# Sheets that contain tungsten with their calculated layer spacing and mean nearest-neighbour distance

Below are 14 sheets that contain tungsten with their layer spacing and mean nearest-neighbour distance. The values come from PET-OMat-S+D3(BJ) calculations run in UPET.

\begin{tabular}{lrrr}
\hline
crystal & form & layer spacing (Å) & mean nearest-neighbour distance (Å) \\
\hline
W2MoSe2S4 & 2 layers & 6.2492 & 2.43 \\
WTeS & turned 180°, S over Te & 7.0396 & 2.52 \\
WSeS & parallel, Se over W & 6.3015 & 2.45 \\
WMoTe4 & 3 layers & 6.8785 & 2.72 \\
WS2 & 4 layers & 6.1510 & 2.41 \\
WMo2Se3S3 & 2 layers & 6.2845 & 2.44 \\
WMoSe4 & 4 layers & 6.4131 & 2.53 \\
WMoSe2S2 & 2 layers & 6.3085 & 2.44 \\
W2SeS3 & 2 layers & 6.2827 & 2.43 \\
WSe2 & 4 layers & 6.4490 & 2.54 \\
W2Se3S & 2 layers & 6.4096 & 2.47 \\
WTeSe & 3 layers & 6.5704 & 2.61 \\
WMoTe2S2 & 2 layers & 6.7780 & 2.50 \\
WMoTe3S & 3 layers & 6.7882 & 2.56 \\
\hline
\end{tabular}

Where the layer spacing is larger, the mean nearest-neighbour distance is mostly larger too. WTeS and WTeSe go against this. Although WTeS has the larger layer spacing of the two (7.0396 Å and 6.5704 Å), its mean nearest-neighbour distance of 2.52 Å is smaller than the 2.61 Å of WTeSe. Taken as a group, the 5 crystals that contain tellurium have a mean layer spacing of 6.8109 Å. The remaining crystals have a mean of 6.3166 Å.